This table gives the mean nearest-neighbour distance and bulk modulus of 9 crystals of three elements. All values were calculated with PET-MAD-S 1.6 using UPET.

```
crystal    structure  mean nearest-neighbour distance (Å)  bulk modulus (GPa)
CuAsN2            P1                               1.8281              117.58
Sc3In2N5        Immm                               2.2523              191.10
TiNbB2        P4/mmm                               2.2829              190.90
Ga2Pt6Ge         P-6                               2.4912              178.61
TiNb2Si2      P4/mbm                               2.5183              159.30
NbIrRu2       P4/mmm                               2.7353              253.14
PtIrW2          Pmm2                               2.7383              274.61
InAuSn3           Cc                               2.8699               54.67
Sn2Sb2Te5        P-1                               2.9694               24.44
```

I obtain the largest mean nearest-neighbour distance for Sn2Sb2Te5, with 2.9694 Å, and the smallest for CuAsN2, with 1.8281 Å. I could not identify a clear trend linking the bulk moduli to the mean nearest-neighbour distances in this set.